Computed bulk modulus and mean nearest-neighbour distance of crystals of three elements

The table lists the bulk modulus and mean nearest-neighbour distance of 6 crystals of three elements, which we calculate with SevenNet-0+D3(BJ) in SevenNet.

```
crystal	structure	bulk modulus (GPa)	mean nearest-neighbour distance (Å)
GaSBr	Pmmn	26.46	2.44
CaWS4	I4_1/a	38.58	2.33
Sc2H3Br3	R32	73.85	2.24
Zr2SeO3	Pmm2	77.80	2.13
LiGaO2	Pna2_1	89.36	1.89
MgZr2O5	Cmcm	140.96	2.04
```

The bulk modulus and the mean nearest-neighbour distance tend to run in opposite directions: where the bulk modulus is higher, the mean nearest-neighbour distance is usually smaller. A comparison of MgZr2O5 and LiGaO2 runs against this tendency. MgZr2O5 has the higher bulk modulus of the two (140.96 GPa against 89.36 GPa), while its mean nearest-neighbour distance (2.04 Å) is larger than that of LiGaO2 (1.89 Å).